The table below lists electron affinity, ionisation energy and band gap for 11 films with (110) faces. All values are calculated, using HSE06@PBE in GPAW. The structures were relaxed with r2SCAN before these calculations.

```
crystal        crystal structure    film  electron affinity (eV)  ionisation energy (eV)  band gap (eV)
SnSeS(110)                  Imma   8.0 Å                   4.880                   6.381           1.50
ZnO(110)             zinc blende   6.4 Å                   4.424                   7.423           3.00
CdSnP2(110)                I-42d   4.2 Å                   3.937                   5.967           2.03
GaAs(110)            zinc blende  18.4 Å                   3.777                   5.247           1.47
Cs2SnCl6(110)              Fm-3m   3.7 Å                   3.468                   7.987           4.52
YAsO4(110)              I4_1/amd  10.0 Å                   3.371                   8.913           5.54
ZnS(110)             zinc blende  11.6 Å                   3.342                   6.872           3.53
AlN(110)             zinc blende   7.7 Å                   2.747                   6.357           3.61
Na2Se(110)          antifluorite  14.5 Å                   2.409                   5.261           2.85
Li2SiO3(110)              Cmc2_1   4.6 Å                   2.017                   7.818           5.80
Rb2SiF6(110)               Fm-3m   5.9 Å                   1.163                   9.795           8.63
```

Band gap and ionisation energy tend to go together. Where the band gap is larger, the ionisation energy is usually higher too. AlN(110) and ZnO(110) go against this. AlN(110) has the larger band gap of the two (3.61 eV against 3.00 eV), but its ionisation energy is lower: 6.357 eV against 7.423 eV. The largest band gap in the table belongs to Rb2SiF6(110) (8.63 eV). The smallest belongs to GaAs(110) (1.47 eV).